# Computed values for crystals of space group I-42d that contain selenium: density, maximum zone-centre phonon frequency without LO shift and lattice parameter a

With PBEsol in GPAW 26.7.0, the density, maximum zone-centre phonon frequency without LO shift and lattice parameter a were calculated for 7 crystals of space group I-42d that contain selenium. The results are listed in the table. No calculation gives the mean atomic mass. It is read from the formula.

| crystal | density (g/cm³) | max. phonon at Γ, no LO shift (cm⁻¹) | mean atomic mass (u) | a (Å) |
|---|---|---|---|---|
| Hg2SeS | 7.8 | 263.01 | 128.1 | 6.02 |
| AlAuSe2 | 6.6 | 344.69 | 95.5 | 5.85 |
| GaAgSe2 | 5.7 | 242.72 | 83.9 | 5.92 |
| GaCuSe2 | 5.6 | 249.23 | 72.8 | 5.59 |
| LiGaSe2 | 4.2 | 345.50 | 58.7 | 5.87 |
| Al2GeSe | 3.6 | 386.88 | 51.4 | 5.73 |
| Be2SeS | 3.4 | 637.10 | 32.3 | 5.00 |

A tendency is seen between lattice parameter a and mean atomic mass. Where the lattice parameter a is larger, the mean atomic mass is mostly higher too. One exception is GaAgSe2 compared with AlAuSe2: GaAgSe2 has the larger lattice parameter a of the two (5.92 Å against 5.85 Å), yet its mean atomic mass is lower (83.9 u against 95.5 u). The lattice parameter a ranges from 5.00 Å for Be2SeS to 6.02 Å for Hg2SeS.